**Computed density and volume per atom of crystals of space group Cmc2_1**

For 8 crystals of space group Cmc2_1, the table gives density and volume per atom. The values come from PET-OMAD-S+D3(BJ) calculations run in UPET 0.3.1. The mean atomic mass follows directly from each formula and is not a result of the calculations.

| crystal | mean atomic mass (u) | density (g/cm³) | volume per atom (Å³) |
|---|---|---|---|
| ClF3 | 23 | 2.5 | 15.5 |
| Si2N2O | 20 | 2.8 | 11.8 |
| Al2BN3 | 18 | 3.4 | 8.6 |
| BrF3 | 34 | 3.4 | 16.5 |
| Al2GaN3 | 28 | 4.3 | 10.6 |
| Cd3TeSe2 | 104 | 5.9 | 29.0 |
| ScIn2N3 | 53 | 5.9 | 14.7 |
| LaTaO4 | 64 | 7.7 | 13.8 |

Crystals with a higher mean atomic mass mostly have a higher density as well. ClF3 and Al2BN3 go against this: ClF3 has the higher mean atomic mass of the two (23 u against 18 u), yet its density is lower, 2.5 g/cm³ against 3.4 g/cm³.

More space per atom accounts for the difference. With 15.5 Å³ per atom against 8.6 Å³ for Al2BN3, ClF3 ends up less dense, although its atoms are heavier. Density ranges from 2.5 g/cm³ for ClF3 up to 7.7 g/cm³ for LaTaO4.